We calculated the bulk modulus, mean nearest-neighbour distance, maximum zone-centre phonon frequency without LO shift and Young's modulus of 17 crystals of three elements with PET-OMat-S. The runs were done in UPET 0.3.1. The table below collects the results.

```
crystal                bulk modulus (GPa)  mean nearest-neighbour distance (Å)  max. phonon at Γ, no LO shift (cm⁻¹)  Young's modulus (GPa)
MgZn2Se3 (I-4m2)                     51.7                                 2.51                                   311                  59.83
Mg3PCl3 (Pm-3m)                      54.2                                 2.62                                   320                  88.13
BaZrGa6 (P4/mmm)                     55.1                                 2.99                                   174                  75.54
Cu5AuSn6 (P-3m1)                     72.3                                 2.65                                   218                  74.45
AlB6Sb7 (Cm)                         85.4                                 2.32                                   583                 152.50
B5Sb3As2 (Imm2)                     105.8                                 2.15                                   647                 211.70
ThPtSn (half-Heusler)               110.6                                 2.95                                   134                 112.72
PdAs2O6 (P-31m)                     133.7                                 1.91                                   678                 161.13
GaInN2 (P-4m2)                      140.3                                 2.04                                   589                 193.46
Fe2CoPd5 (P4/mmm)                   145.8                                 2.69                                   221                 181.17
ScZrPd4 (F-43m)                     148.4                                 2.80                                   305                 159.51
Ru4SiSn3 (R3)                       150.1                                 2.53                                   346                 149.22
TiCuW (P4/nmm)                      176.9                                 2.64                                   280                 208.17
ZnCo6P4 (P-6m2)                     201.1                                 2.27                                   458                 218.42
TaNbMo2 (Imm2)                      217.8                                 2.76                                   244                 193.34
MnMoB8 (P2/m)                       234.4                                 1.83                                   943                 498.53
TiRu4Mo3 (Cmmm)                     252.0                                 2.60                                   278                 292.10
```

Among these crystals, the Young's modulus is highest for MnMoB8 (498.53 GPa). It is lowest for MgZn2Se3 (59.83 GPa). A higher Young's modulus usually goes with a higher bulk modulus in this set. The trend does not hold for B5Sb3As2 and Ru4SiSn3. B5Sb3As2 has a Young's modulus of 211.70 GPa, which is higher than the 149.22 GPa of Ru4SiSn3. Its bulk modulus of 105.8 GPa is still lower than the 150.1 GPa of Ru4SiSn3.